Here are 12 films with (111) faces, each with its density of states near the Fermi level and mean nearest-neighbour distance as calculated by PBEsol. The calculations were run in GPAW.

| crystal | crystal structure | film | DOS within 0.2 eV of the Fermi level (states/eV per atom) | mean nearest-neighbour distance (Å) |
|---|---|---|---|---|
| Fe(111) | bcc | 7.2 Å | 1.284 | 2.350 |
| Cu3Au(111) | Cu3Au type | 8.6 Å | 0.296 | 2.586 |
| Li3As(111) | Cu3Au type | 6.8 Å | 0.394 | 2.674 |
| Pd(111) | fcc | 13.4 Å | 2.230 | 2.737 |
| W(111) | Pm-3n | 8.4 Å | 0.904 | 2.594 |
| Au(111) | fcc | 18.8 Å | 0.298 | 2.893 |
| Ta(111) | bcc | 6.6 Å | 1.147 | 2.676 |
| Sc3In(111) | Cu3Au type | 5.2 Å | 1.704 | 3.084 |
| LaIn3(111) | – | 8 Å, In at the surface | 0.884 | 3.194 |
| TaRu3(111) | Cu3Au type | 4.5 Å | 1.191 | 2.559 |
| Zr9Tl2Cd(111) | – | 8 Å, Tl at the surface | 1.739 | 3.039 |
| Mg4Ge3Sn2(111) | – | 11 Å, Sn at the surface | 0.198 | 2.788 |

Of all the crystals in the table, LaIn3(111) has the largest mean nearest-neighbour distance, at 3.194 Å, and Fe(111) has the smallest, at 2.350 Å. The density of states near the Fermi level does not appear to follow the mean nearest-neighbour distance in any clear way for this set of crystals.